Mean nearest-neighbour distance and band gap for a set of crystals of space group C2

Calculations with PBE+D3(BJ), performed in VASP, provide the mean nearest-neighbour distance and band gap of the 17 crystals of space group C2 gathered in the following table. The mean atomic mass is not a result of the calculations but follows directly from the chemical formula.

```
crystal     mean nearest-neighbour distance (Å)  band gap (eV)  mean atomic mass (u)
Te5Se                                    2.7963           0.00                119.50
ZrTa2PtSe8                               2.5623           0.00                106.66
TeSe2                                    2.5644           0.19                 95.18
AuSbP2Se6                                2.3043           0.81                 85.45
CdCu2SnSe4                               2.5658           0.00                 84.26
TeSe11                                   2.4639           0.34                 83.02
InPTe2S2                                 2.3068           0.22                 77.52
Se5S                                     2.3541           0.68                 71.15
GaPTe2S2                                 2.2608           0.19                 70.00
VAgP2Se6                                 2.3107           0.00                 69.46
NaSbP2Se6                                2.3460           1.14                 68.05
CdCu2SnS4                                2.4562           0.00                 60.81
Al3InAs2P2                               2.4071           1.56                 50.94
GeSnO4                                   1.8599           2.31                 42.56
Mg10AlBi                                 3.0553           0.00                 39.92
SiGe3C2O4                                1.7851           1.71                 33.40
SiGeO4                                   1.6915           3.84                 27.45
```

- The mean band gap is 2.62 eV among the 3 crystals that contain germanium and 0.37 eV among the remaining ones.
- A larger mean nearest-neighbour distance generally goes along with a smaller band gap in this set.
- An example of an exception is provided by Al3InAs2P2 and GaPTe2S2. The mean nearest-neighbour distance is larger for Al3InAs2P2 (2.4071 Å) than for GaPTe2S2 (2.2608 Å), but the band gap is larger for Al3InAs2P2, at 1.56 eV against 0.19 eV.
- The comparison of TeSe11 with VAgP2Se6 gives a further case of this kind. With a mean nearest-neighbour distance of 2.4639 Å, TeSe11 lies above VAgP2Se6 at 2.3107 Å, and still its band gap (0.34 eV) is larger than that of VAgP2Se6 (0.00 eV).